### Calculated density of states near the Fermi level, density, lattice parameter b and lattice parameter a for crystals of space group Pm that contain tin

We use GPAW 26.7.0 with PBEsol to calculate the density of states near the Fermi level, density, lattice parameter b and lattice parameter a of 10 crystals of space group Pm that contain tin. The table shows the results.

| crystal | DOS within 0.2 eV of the Fermi level (states/eV per atom) | density (g/cm³) | b (Å) | a (Å) |
|---|---|---|---|---|
| Si2Ge3Sn2C | 0.06 | 5.10 | 3.9142 | 5.564 |
| Si2Sn3C3 | 0.07 | 5.52 | 3.6029 | 5.226 |
| CoNiPd2Si2Sn2 | 0.29 | 8.29 | 3.5225 | 5.619 |
| Zn3Ag3GeSn | 0.29 | 8.59 | 4.5376 | 5.189 |
| Zn3Pd3GeSn | 0.29 | 9.63 | 4.4668 | 4.720 |
| Zn3Au3GeSn | 0.31 | 11.50 | 4.2880 | 5.305 |
| Ag2PdSn | 0.36 | 10.65 | 4.6436 | 5.126 |
| NiCu4AgSn2 | 0.38 | 9.52 | 4.3220 | 5.456 |
| Ni3CuAg2Sn2 | 0.48 | 9.94 | 4.2843 | 5.325 |
| Ni3Ag3Sn2 | 0.51 | 10.02 | 4.2487 | 5.381 |

Of all the crystals here, Ni3Ag3Sn2 shows the highest density of states near the Fermi level, at 0.51 states/eV per atom, while Si2Ge3Sn2C shows the lowest density of states near the Fermi level, at 0.06 states/eV per atom. Most crystals follow one pattern here: the higher the density of states near the Fermi level, the higher the density. The trend breaks for Ni3CuAg2Sn2 and Zn3Au3GeSn. Although the density of states near the Fermi level of Ni3CuAg2Sn2 is higher (0.48 states/eV per atom, compared with 0.31 states/eV per atom for Zn3Au3GeSn), the density of Ni3CuAg2Sn2 is lower (9.94 g/cm³, compared with 11.50 g/cm³).